Films with (110) faces: density of states near the Fermi level and surface energy

Using GPAW 26.7.0 and r2SCAN, the density of states near the Fermi level and surface energy were calculated for 10 films with (110) faces, as listed in the table below.

| crystal | crystal structure | film | DOS within 0.2 eV of the Fermi level (states/eV per atom) | surface energy (J/m²) |
|---|---|---|---|---|
| Li2GaAu(110) | F-43m | 10.9 Å | 0.34 | 0.90 |
| Al2RhIr(110) | P4/mmm | 10.5 Å | 0.35 | 1.98 |
| HfTiN2(110) | P4/mmm | 8.8 Å | 0.45 | 1.57 |
| Al2CuIr(110) | Cmme | 6.4 Å | 0.46 | 1.76 |
| CaHg(110) | CsCl type | 15.8 Å | 0.61 | 0.64 |
| YAg(110) | CsCl type | 15.2 Å | 0.78 | 1.08 |
| Ta2W2Mo3(110) | C2/m | 4.4 Å | 0.91 | 3.24 |
| TaVRu2(110) | P4/mmm | 10.3 Å | 0.96 | 2.78 |
| NbAlRu2(110) | P4/mmm | 4.4 Å | 0.96 | 2.37 |
| Ta3Ru(110) | P4/mmm | 6.8 Å | 1.02 | 2.90 |

The density of states near the Fermi level ranges from 0.34 states/eV per atom for Li2GaAu(110) up to 1.02 states/eV per atom for Ta3Ru(110). The surface energy mostly rises along with the density of states near the Fermi level.

CaHg(110) and Al2RhIr(110) go against this: CaHg(110) has a density of states near the Fermi level of 0.61 states/eV per atom and Al2RhIr(110) one of 0.35 states/eV per atom, but the surface energy is 0.64 J/m² for CaHg(110) and 1.98 J/m² for Al2RhIr(110), so that of CaHg(110) is lower. Splitting the table helps here: 3 crystals contain ruthenium, with a mean density of states near the Fermi level of 0.98 states/eV per atom, against 0.56 states/eV per atom for the others.